### Calculated Young's modulus, formation energy and bulk modulus for crystals of space group Pmmm

Calculated with PET-MAD-S 1.6 in UPET: Young's modulus, formation energy and bulk modulus for 16 crystals of space group Pmmm.

```
crystal,Young's modulus (GPa),formation energy (eV/atom),bulk modulus (GPa)
HfTa3C4,362.15,-0.838,249
Ta3NbC4,343.63,-0.728,247
TiTaW6,252.88,-0.076,206
TiMoSi2,143.80,-0.305,151
TiNbV2Si4,168.24,-0.337,146
Ti3TaSi4,164.24,-0.454,139
HfTaSi2,142.80,-0.300,139
CdGeB4,122.10,0.552,128
Ti2SiGe,90.83,-0.507,125
Ti2AlCu,149.22,-0.246,116
LiY2Zn8In,90.02,-0.347,69
AlIn3Sb3As,69.46,-0.042,56
CaZn2BiP,71.90,-0.463,54
CsPbIF2,15.13,-2.254,26
CsKCa2Sb2,25.38,-0.700,20
CsSnI2Br,14.84,-1.260,17
```

Of all entries, HfTa3C4 has the highest bulk modulus, 249 GPa, and CsSnI2Br the lowest bulk modulus, 17 GPa. A higher Young's modulus generally goes with a higher bulk modulus here, though not in every case. One exception: the Young's modulus of Ti3TaSi4 is higher than that of TiMoSi2, 164.24 GPa against 143.80 GPa, yet its bulk modulus, 139 GPa, is lower than 151 GPa.

Whether each crystal can be made is not shown by calculations of this kind, and some are known only on paper.